Calculated Fermi velocity and density of states near the Fermi level for crystals of two elements

For 12 crystals of two elements I calculated the Fermi velocity and density of states near the Fermi level with MN15-L, using VASP, and collected the results in the table below. The crystal structures were relaxed beforehand with r2SCAN, not with the method used for these values. The mean atomic mass is listed for reference. It is fixed by the composition, not computed.

```
crystal	structure	mean Fermi velocity (×10⁵ m/s)	mean atomic mass (u)	DOS within 0.2 eV of the Fermi level (states/eV per atom)
Na3N	ReO3 type	1.3	21	0.68
ZrN	rock salt	10.7	53	0.32
NbN	NiAs type	4.7	53	0.19
CoCu3	Cu3Au type	3.8	62	0.64
TiPd	P4/nmm	2.8	77	0.89
TiPd	Pmma	3.3	77	1.08
Sn2C	antifluorite	7.0	83	0.30
TiPt	P4/nmm	3.3	121	1.02
TiAu	P4/nmm	4.5	122	0.50
TiHg	P4/nmm	2.9	124	0.52
Hg2C	antifluorite	5.1	138	0.29
CoPt3	Cu3Au type	3.4	161	0.99
```

Of all the entries, NbN has the lowest density of states near the Fermi level (0.19 states/eV per atom), while TiPd (Pmma) has the highest (1.08 states/eV per atom). Looking down the columns, crystals with a higher Fermi velocity usually show a lower density of states near the Fermi level.

Compare TiPd (Pmma) with Na3N. Although TiPd (Pmma) has the higher Fermi velocity, 3.3 ×10⁵ m/s against 1.3 ×10⁵ m/s, its density of states near the Fermi level of 1.08 states/eV per atom is higher than that of Na3N, 0.68 states/eV per atom. The 5 crystals that contain titanium have a mean density of states near the Fermi level of 0.80 states/eV per atom, and the rest have a mean of 0.49 states/eV per atom.